The table lists density of states near the Fermi level, distance to the site's neighbours and substitution energy for 6 point defects in crystals that contain aluminium, calculated with HSE06 in the unnamed code.

| crystal | crystal structure | defect | DOS within 0.4 eV of the Fermi level (states/eV per atom) | mean distance to neighbours (Å) | substitution energy (eV) |
|---|---|---|---|---|---|
| Zr2Al4C5 | R-3m | N-doped, cell of 33 atoms | 0.065 | 2.0480 | -3.4 |
| AlB2 | P6/mmm | Si-doped, cell of 24 atoms | 0.112 | 2.3999 | 2.2 |
| AlNi | CsCl type | Mg-doped, cell of 32 atoms | 0.299 | 2.6275 | 2.1 |
| AlRu | CsCl type | Pd-doped, cell of 32 atoms | 0.511 | 2.6314 | -1.5 |
| TaNb3Al12 | P2/m | Ga-doped, cell of 32 atoms | 0.120 | 2.8210 | 0.1 |
| Al | I4/mmm | In-doped, cell of 36 atoms | 0.336 | 2.9310 | 0.7 |

In this set, distances to the site's neighbours do not follow substitution energies in any clear way. The substitution energy is highest for Si-doped AlB2, at 2.2 eV, and lowest for N-doped Zr2Al4C5, at -3.4 eV.